# Point defects in crystals that contain platinum: computed maximum atomic spin moment and density of states near the Fermi level

The table lists 15 point defects in crystals that contain platinum. For each, the maximum atomic spin moment and density of states near the Fermi level come from PBE calculations run in GPAW 26.7.0.

```
crystal     crystal structure                                            defect  max. spin moment of an atom (μB)  DOS within 0.4 eV of the Fermi level (states/eV per atom)
MnPtSb           half-Heusler                 Sb interstitial, cell of 25 atoms                              3.88                                                       0.38
MnPt3              Cu3Au type                        Au-doped, cell of 32 atoms                              3.70                                                       0.90
PdPt                   P4/mmm  25% Fe, −0.75% biaxial strain in the (001) plane                              3.29                                                       1.26
Fe2Pd3Pt3                P4mm                                            25% Cu                              3.23                                                       0.99
FePt2MoSn2                R3m                        Pb-doped, cell of 24 atoms                              3.11                                                       0.91
Fe3Ni3Pt2               P-4m2                                          16.7% Ga                              2.91                                                       0.89
FeCoNiPt                 Pmmm     25% Au, −1% biaxial strain in the (001) plane                              2.88                                                       0.79
TaFeNiPt                 P4mm                                            25% Pd                              2.85                                                       0.96
Al4CuPt                  Cmme                        Fe-doped, cell of 36 atoms                              2.72                                                       0.43
Fe6NiPt                 Fm-3m                        Cu-doped, cell of 32 atoms                              2.63                                                       1.10
BaPtSi                  P2_13                        Fe-doped, cell of 24 atoms                              1.99                                                       0.39
Co2Ni9Pt               P4/mmm                                          5.56% Cu                              1.82                                                       1.42
Al2CoPt                P4/mmm                                            25% Pd                              0.81                                                       0.40
Ni2Pt                   P-3m1    25% Ag, −3% biaxial strain in the (0001) plane                              0.78                                                       1.17
Cu3Pt2Ir                 P3m1                                          12.5% Ga                              0.01                                                       0.76
```

The maximum atomic spin moment ranges from 0.01 μB for Cu3Pt2Ir with 12.5% Ga to 3.88 μB for the Sb interstitial in MnPtSb. The density of states near the Fermi level does not follow the maximum atomic spin moment in any clear way in this set.